# Band gaps of crystals that contain sulfur

The following table collects band gaps for 10 crystals that contain sulfur. These are calculated values, obtained with G0W0@PBE using VASP. Before these calculations, the structures had been relaxed with another method, PBEsol. The mean atomic mass in the table is not a result of the calculations. It follows directly from the formula.

| crystal | band gap (eV) | mean atomic mass (u) |
|---|---|---|
| NaLiS2 (P3m1) | 2.72 | 23.5 |
| CaMgS2 (P4/mmm) | 3.48 | 32.1 |
| Mg4TeS3 (P3m1) | 2.77 | 40.1 |
| SrLi2SnS4 (I-42m) | 3.94 | 43.6 |
| KLaS2 (R-3m) | 4.09 | 60.5 |
| La3BePS4 (P-43m) | 2.30 | 65.0 |
| BaCu2S2 (I4/mmm) | 0.80 | 65.7 |
| Cd2SeS (R3m) | 1.44 | 84.0 |
| La2TeS2 (I4/mmm) | 1.91 | 93.9 |
| Pb2SeS (R-3m) | 0.63 | 131.4 |

The band gap ranges from 0.63 eV for Pb2SeS to 4.09 eV for KLaS2. Crystals with a higher mean atomic mass tend to have a smaller band gap. KLaS2 and NaLiS2 are one example that goes against this tendency. KLaS2 has the higher mean atomic mass (60.5 u against 23.5 u), but its band gap is larger: 4.09 eV against 2.72 eV. The mean atomic mass is almost the same for La3BePS4 and BaCu2S2, at 65.0 u and 65.7 u. Their band gaps, 2.30 eV and 0.80 eV, differ clearly.